## Crystals that contain antimony compared by mean nearest-neighbour distance and lattice thermal conductivity at 300 K

Calculations with PBEsol in the unnamed code provide the mean nearest-neighbour distance and lattice thermal conductivity at 300 K of the 12 crystals that contain antimony shown in the table below. Unlike the other quantities, the mean atomic mass is not calculated but derived from the chemical formula.

| crystal | mean atomic mass (u) | mean nearest-neighbour distance (Å) | lattice thermal conductivity at 300 K (W/(m K)) |
|---|---|---|---|
| Al3Ga2Sb5 (I-4m2) | 82.9 | 2.657 | 29.13 |
| Al3InSb4 (Pmm2) | 85.4 | 2.681 | 15.25 |
| In4Sb3As (P-43m) | 112.4 | 2.729 | 9.51 |
| In4SbAs3 (P-43m) | 100.7 | 2.670 | 12.15 |
| In3Sb2As (Imm2) | 110.5 | 2.701 | 10.13 |
| Cu3SbS4 (I-42m) | 55.1 | 2.286 | 7.28 |
| Ga3Sb2P (Imm2) | 80.6 | 2.456 | 17.88 |
| GaIn5SbP5 (Pmm2) | 76.7 | 2.535 | 11.43 |
| Cu3SbSe4 (I-42m) | 78.5 | 2.405 | 4.93 |
| InAlSb2 (Pmn2_1) | 96.3 | 2.697 | 9.28 |
| Ga8Sb7P (F-43m) | 90.1 | 2.564 | 17.13 |
| In4SbAs3 (Amm2) | 100.7 | 2.658 | 10.92 |

At the extremes of the table are Al3Ga2Sb5, whose lattice thermal conductivity at 300 K of 29.13 W/(m K) is the highest lattice thermal conductivity at 300 K listed, and Cu3SbSe4, whose lattice thermal conductivity at 300 K of 4.93 W/(m K) is the lowest lattice thermal conductivity at 300 K. No clear relation between the mean atomic mass and the lattice thermal conductivity at 300 K is evident in this table. The 4 crystals that contain gallium have a mean lattice thermal conductivity at 300 K of 18.89 W/(m K), compared with 9.93 W/(m K) for the remainder.